Computed density, minimum direct gap and effective electron mass: crystals of space group Imm2

The table lists density, minimum direct gap and effective electron mass for 9 crystals of space group Imm2, calculated with PBE in VASP. The mean atomic mass is not a calculated result but follows from the formula.

```
crystal    mean atomic mass (u)  density (g/cm³)  minimum direct gap (eV)  electron mass (mₑ)
Zn3SO2                       43             4.93                     0.49                 0.1
Cd4PbSe5                    105             5.50                     1.38                 0.8
Zn3Cd4Te7                   110             5.49                     0.66                 0.1
Zn4CdSe4S                    72             4.99                     1.09                 0.1
Hf3Si3N8                     52             7.45                     1.41                 0.5
Ga7AsP6                      53             4.18                     1.28                 0.1
Zr2SiGeO8                    34             5.16                     2.20                 0.5
SiGeO4                       27             2.37                     3.94                 0.6
Mg5TeSeS3                    42             2.73                     1.90                 0.2
```

Values of minimum direct gap run from 0.49 eV (Zn3SO2) up to 3.94 eV (SiGeO4). Broadly, a crystal with a larger effective electron mass also has a larger minimum direct gap. One case against the tendency is Cd4PbSe5 versus Zr2SiGeO8: effective electron mass 0.8 mₑ against 0.5 mₑ, but minimum direct gap 1.38 eV against 2.20 eV, so the minimum direct gap of Cd4PbSe5 is smaller. Crystals that contain silicon (3 in all) average 2.52 eV in minimum direct gap, against 1.13 eV for the remaining ones. Calculations of this kind do not show whether all of these crystals can be made, and some exist only on paper.